This entry lists 9 point defects in crystals that contain molybdenum together with their change in volume per atom, distance to the site's neighbours and density of states near the Fermi level, which I obtained from PBE+D3(BJ) calculations in GPAW.

| crystal | crystal structure | defect | change in volume (%) | mean distance to neighbours (Å) | DOS within 0.4 eV of the Fermi level (states/eV per atom) |
|---|---|---|---|---|---|
| VMoSe2S2 | P3m1 | Bi-doped, cell of 24 atoms | 4.6 | 2.69 | 0.527 |
| TaMoS4 | P-6m2 | 25% Sb | 2.6 | 2.60 | 0.218 |
| ZrMoS4 | Pmma | 6.25% Br | 1.9 | 2.67 | 0.510 |
| Nb2Mo2Se3S5 | P3m1 | 16.7% Sb | 0.4 | 3.00 | 0.368 |
| ReMo2S6 | Cm | 16.7% P | 0.0 | 2.43 | 0.028 |
| Ta2Mo2SeS7 | P3m1 | P-doped, cell of 36 atoms | 0.0 | 2.44 | 0.350 |
| NbMo3SeS7 | P3m1 | P-doped, cell of 36 atoms | -0.2 | 2.46 | 0.213 |
| TiMoS4 | P-6m2 | Al-doped, cell of 24 atoms | -0.2 | 2.42 | 0.217 |
| V2Mo2Se3S5 | P3m1 | 16.7% As | -1.2 | 2.60 | 0.376 |

In this set the density of states near the Fermi level is lowest for ReMo2S6 with 16.7% P (0.028 states/eV per atom) and highest for Bi-doped VMoSe2S2 (0.527 states/eV per atom). Crystals with a larger distance to the site's neighbours mostly have a higher density of states near the Fermi level as well, though not without exceptions.

Compare Nb2Mo2Se3S5 with 16.7% Sb with ZrMoS4 with 6.25% Br: the first has the larger distance to the site's neighbours (3.00 Å against 2.67 Å) and still the lower density of states near the Fermi level (0.368 states/eV per atom against 0.510 states/eV per atom). ReMo2S6 with 16.7% P and P-doped Ta2Mo2SeS7 have nearly the same distance to the site's neighbours (2.43 Å and 2.44 Å), but clearly different values of density of states near the Fermi level: 0.028 states/eV per atom and 0.350 states/eV per atom.